## Calculated formation energies of crystals of space group P6/mmm

We calculate the formation energies of 9 crystals of space group P6/mmm. We use PBE and run the calculations in CP2K. The table below shows the results. The formula fixes the mean atomic mass. The calculations do not produce it.

```
crystal	formation energy (eV/atom)	mean atomic mass (u)
CaSi2	-0.2445	32.1
LiAgC12	0.0297	18.5
BaSi2	-0.2683	64.5
LiZnC12	-0.0360	15.5
LuAl5	-0.1298	51.6
ZrC2	0.7144	38.4
LaRu3Si2	-0.5730	83.0
SrSi2	-0.2408	47.9
HfCo3B2	-0.5890	62.8
```

The formation energy and the mean atomic mass tend to move in opposite directions. A higher formation energy usually goes with a lower mean atomic mass. CaSi2 has a formation energy of -0.2445 eV/atom and a mean atomic mass of 32.1 u. LuAl5 has a higher formation energy, -0.1298 eV/atom. Its mean atomic mass, 51.6 u, is nonetheless higher. This pair goes against the trend.

We see the same break with ZrC2 and LiZnC12. For ZrC2, the formation energy is 0.7144 eV/atom and the mean atomic mass is 38.4 u. For LiZnC12, the formation energy is -0.0360 eV/atom and the mean atomic mass is 15.5 u. So ZrC2 has the higher formation energy, yet its mean atomic mass is higher. Group the crystals. Those that contain carbon (3 of them) average 0.2360 eV/atom in formation energy. The remaining ones average -0.3409 eV/atom.